Below are PBEsol values of lattice parameter a and c-axis Drude plasma energy for 7 crystals of space group R-3m that contain gallium, obtained with the unnamed code.

| crystal | a (Å) | c-axis Drude plasma energy (eV) |
|---|---|---|
| Nb2GaC | 3.1242 | 4.896 |
| Ga2SbP | 3.6744 | 7.553 |
| GaInP2 | 3.7260 | 7.114 |
| CaGa2 | 3.7304 | 4.015 |
| Ga2Cu3 | 4.1898 | 6.504 |
| AlGaAu | 4.2568 | 7.744 |
| Li3Ga2 | 4.3056 | 5.214 |

The c-axis Drude plasma energy ranges from 4.015 eV for CaGa2 to 7.744 eV for AlGaAu. Sorting by c-axis Drude plasma energy reveals no consistent pattern in the lattice parameter a.